### Table of band gaps for crystals that contain fluorine

The band gaps given here for 9 crystals that contain fluorine were calculated, with PBE as the method and FLEUR as the code. The relaxation of the structures was carried out with PBEsol, before the calculations reported here. The mean atomic mass is not a result of the calculations. It follows directly from the formula.

| crystal | mean atomic mass (u) | band gap (eV) |
|---|---|---|
| PbHF (half-Heusler) | 75.7 | 0.171 |
| MnNiF4 (Cmmm) | 31.6 | 0.294 |
| AlAuF4 (Cmmm) | 50.0 | 0.616 |
| NaAgF2 (R-3m) | 42.2 | 1.435 |
| Rb2LiMoF6 (Fm-3m) | 38.8 | 2.014 |
| Ba2IBrF2 (P4mm) | 86.6 | 4.290 |
| LaOF (R-3m) | 58.0 | 4.297 |
| LaOF (half-Heusler) | 58.0 | 4.934 |
| K2SiF6 (Fm-3m) | 24.5 | 7.545 |

Of all entries, K2SiF6 has the largest band gap (7.545 eV), while PbHF has the smallest (0.171 eV). In this table, the mean atomic mass and the band gap show no clear relation.